The following values of minimum direct gaps were calculated for 10 crystals of three elements with LDA, using VASP 6.6.1. The geometries used here had been relaxed with PBEsol. The mean atomic mass in the table is taken from the chemical formula, not from the calculations.

| crystal | structure | minimum direct gap (eV) | mean atomic mass (u) |
|---|---|---|---|
| AlNO4 | P2_1 | 5.5 | 17.50 |
| MgHfF6 | R-3 | 7.3 | 39.60 |
| ScInO3 | R32 | 3.1 | 41.55 |
| ZnSnO3 | R32 | 1.3 | 46.42 |
| Cu4SO | P-43m | 1.2 | 50.37 |
| Cd4GeS6 | Cc | 1.2 | 64.97 |
| RbLaS2 | R-3m | 2.6 | 72.12 |
| Ge2TeS | Cm | 0.4 | 76.23 |
| CsGaSe3 | P2_1/c | 1.6 | 87.91 |
| GeSnTe2 | Cm | 0.2 | 111.63 |

The minimum direct gap is mostly smaller where the mean atomic mass is higher, though not in every case. The tendency does not hold for CsGaSe3 and Cu4SO. The mean atomic mass of CsGaSe3 is higher, 87.91 u against 50.37 u, but its minimum direct gap, 1.6 eV, is larger than that of Cu4SO, 1.2 eV. The largest minimum direct gap in the table belongs to MgHfF6, at 7.3 eV. The smallest minimum direct gap belongs to GeSnTe2, at 0.2 eV.